The values in this table are calculated band gap, ionisation energy and electron affinity for 16 films with (110) faces, obtained with PBE+D3(BJ) as implemented in GPAW. Structures used here come from an earlier relaxation with PBEsol.

```
crystal,crystal structure,film,band gap (eV),ionisation energy (eV),electron affinity (eV)
CsKS(110),half-Heusler,13.7 Å,1.7,3.22,1.477
C(110),diamond,"5.0 Å, H-capped",2.3,3.51,1.170
GaSb(110),zinc blende,4.3 Å,0.9,4.80,3.851
AlSb(110),zinc blende,4.4 Å,1.4,4.94,3.507
InCuSe2(110),I-42d,12.2 Å,0.5,4.94,4.462
InP(110),zinc blende,12.5 Å,1.1,5.19,4.059
GaP(110),zinc blende,11.6 Å,1.2,5.28,4.101
CsCl(110),CsCl type,23.0 Å,4.5,5.42,0.916
NaI(110),rock salt,11.3 Å,3.2,5.53,2.336
MgCdTe2(110),I-42d,11.4 Å,1.9,5.54,3.595
KF(110),rock salt,20.6 Å,4.7,5.61,0.898
AlP(110),zinc blende,13.6 Å,1.0,5.72,4.683
ZnS(110),zinc blende,9.5 Å,2.5,6.05,3.544
SiO2(110),rutile,8.9 Å,3.6,7.70,4.067
SiCO4(110),C222_1,4.4 Å,6.6,8.25,1.654
K2SiF6(110),Fm-3m,11.5 Å,6.9,8.30,1.407
```

AlP(110) has the largest electron affinity, 4.683 eV, while KF(110) has the smallest, 0.898 eV. Across the table, the electron affinity tends to be smaller in crystals whose band gap is larger. SiO2(110) and CsKS(110) go against this tendency. The band gap of SiO2(110) is larger (3.6 eV against 1.7 eV), yet its electron affinity is larger: 4.067 eV against 1.477 eV. Splitting the table gives a mean electron affinity of 1.261 eV for the 3 crystals that contain potassium and 3.227 eV for all others.